Below, 19 point defects in crystals that contain carbon are compared by their outward shift of the neighbours, defect formation energy and density of states near the Fermi level, each calculated with LDA as implemented in the unnamed code.

| crystal | crystal structure | defect | mean outward shift of neighbours (Å) | defect formation energy (eV) | DOS within 0.4 eV of the Fermi level (states/eV per atom) |
|---|---|---|---|---|---|
| GeSn3C2 | I-4m2 | Sn vacancy (2-fold site), cell of 29 atoms | −0.52 | 0.835 | 0.2 |
| Si2Pb3C | I-4m2 | Si vacancy, cell of 29 atoms | −0.40 | −0.696 | 0.3 |
| NbSiC2 | P6_3mc | C-on-Si antisite, cell of 32 atoms | −0.23 | 4.318 | 0.4 |
| Si3GeSnC3 | P3m1 | C vacancy (site 1 of 3), cell of 31 atoms | −0.21 | 2.598 | 0.1 |
| Ta2W2CN3 | Cmm2 | W-on-Ta antisite, cell of 32 atoms | −0.01 | 1.746 | 0.3 |
| TiTaNbC3 | Cm | Ta-on-Ti antisite, +0.75% biaxial strain in the (10-10) plane, cell of 24 atoms | 0.02 | 0.486 | 0.3 |
| Ti5Al2C3 | R-3m | Al-on-Ti antisite (site 3 of 3), cell of 40 atoms | 0.03 | 1.781 | 0.4 |
| Nb2CN | R-3m | Nb vacancy, cell of 27 atoms | 0.04 | 3.006 | 0.3 |
| CaHfNi2C2 | P-4m2 | Ni-on-C antisite, cell of 24 atoms | 0.06 | 2.788 | 0.5 |
| TaC | WC type | C vacancy, cell of 35 atoms | 0.06 | 0.438 | 0.7 |
| Zr3Hf3C2N2 | Pm | Zr vacancy (next to 3 C), cell of 29 atoms | 0.06 | 5.260 | 0.5 |
| Hf5NbC6 | P-3m1 | C vacancy (site 1 of 3), cell of 47 atoms | 0.06 | 1.587 | 0.2 |
| HfTa2C3 | Immm | Ta vacancy, cell of 29 atoms | 0.09 | 5.787 | 0.2 |
| Ta2Nb4C3 | Cm | Ta vacancy (site 2 of 2), cell of 26 atoms | 0.09 | 5.194 | 0.5 |
| Hf4CN2 | I4/mmm | Hf vacancy (5-fold site), cell of 34 atoms | 0.10 | 4.663 | 0.4 |
| Ta4GeC3 | P-43m | Ta vacancy, cell of 63 atoms | 0.11 | 3.933 | 0.4 |
| Si3Ge3Sn2C2 | R3m | Sn vacancy (4-fold site), cell of 29 atoms | 0.13 | −0.701 | 0.2 |
| Nb4P3C | P3m1 | C vacancy (site 2 of 2), cell of 47 atoms | 0.15 | 2.157 | 0.5 |
| Si4Ge3C | P-43m | Ge-on-C antisite, cell of 32 atoms | 0.40 | −1.630 | 0.1 |

Knowing the outward shift of the neighbours of a crystal here tells us little about its density of states near the Fermi level. On average, the outward shift of the neighbours comes to −0.20 Å for the 3 crystals that contain tin and to 0.04 Å for the others. Of all entries, the Ge-on-C antisite in Si4Ge3C shows the largest outward shift of the neighbours, 0.40 Å, and the Sn vacancy in GeSn3C2 the smallest, −0.52 Å. All defects considered here are neutral. Their energies are for atoms exchanged with the pure elements.